The values in this table are surface energy and work function for 11 films with (001) faces, calculated in CP2K 2026.2 at the PBE level.

\begin{tabular}{lrrrr}
\hline
crystal & crystal structure & film & surface energy (J/m²) & work function (eV) \\
\hline
InAuSn(001) & C2/m & 17.4 Å & 0.30 & 4.115 \\
VB(001) & Cmcm & 5.9 Å & 3.93 & 4.078 \\
CoIrSiGe(001) & P2\_1 & 9.6 Å & 1.40 & 4.490 \\
ScSb(001) & rock salt & 8.8 Å & 0.56 & 4.343 \\
WB(001) & Cmcm & 9.3 Å & 3.51 & 4.606 \\
PdTe2(001) & Pa-3 & 13.3 Å & 0.28 & 4.626 \\
RuGe(001) & P2\_13 & 7.2 Å & 1.62 & 4.699 \\
YIn2N3(001) & Immm & 14.9 Å & 1.88 & 4.831 \\
NiPdSi2(001) & P2\_1/m & 5.9 Å & 1.68 & 4.491 \\
SnSb(001) & rock salt & 9.3 Å & 0.31 & 4.449 \\
Pd(001) & fcc & 17.7 Å & 1.54 & 4.848 \\
\hline
\end{tabular}

Comparing the surface energy with the work function across the table, no obvious trend shows up. Of all the entries, VB(001) comes out with the highest surface energy (3.93 J/m²) and PdTe2(001) with the lowest (0.28 J/m²).